### Elastic constant C12, elastic constant C44, Poisson's ratio and Young's modulus computed for crystals that contain potassium

Below are elastic constant C12, elastic constant C44, Poisson's ratio and Young's modulus of 11 crystals that contain potassium. All values were calculated in MACE with MACE-MPA-0.

| crystal | C12 (GPa) | C44 (GPa) | Poisson's ratio | Young's modulus (GPa) |
|---|---|---|---|---|
| KSrNbPO6 (F-43m) | 123.1 | 106.9 | 0.274 | 231 |
| KGaO2 (R-3m) | 87.7 | 49.1 | 0.275 | 140 |
| KLaHf2O6 (Fm-3m) | 83.0 | 75.3 | 0.266 | 234 |
| KBaZrNbO6 (F-43m) | 82.2 | 77.7 | 0.259 | 224 |
| KVO2 (P4/mmm) | 75.5 | 68.0 | 0.239 | 176 |
| KBaNbSnO6 (F-43m) | 73.6 | 83.8 | 0.235 | 220 |
| KC (I4_1/acd) | 26.7 | 11.1 | 0.321 | 35 |
| K3NaTe2O6 (P-3) | 24.4 | 10.7 | 0.274 | 36 |
| K2PtH6 (Fm-3m) | 15.5 | 8.4 | 0.320 | 24 |
| K2Ca2AsP (P4mm) | 6.7 | 4.6 | 0.311 | 27 |
| K3PCl6 (Fm-3m) | 6.2 | 1.4 | 0.372 | 13 |

- In most cases a crystal with a higher Poisson's ratio has a lower Young's modulus.
- Compared with KVO2, KSrNbPO6 has the higher Poisson's ratio (0.274 against 0.239), yet its Young's modulus of 231 GPa is higher than the 176 GPa of KVO2.
- K3PCl6 has the highest Poisson's ratio (0.372), KBaNbSnO6 the lowest Poisson's ratio (0.235).
- For the 7 crystals that contain oxygen, the Poisson's ratio averages 0.260. The remaining crystals average 0.331.

Whether all of these crystals can be made does not follow from the calculations. Some are known only on paper.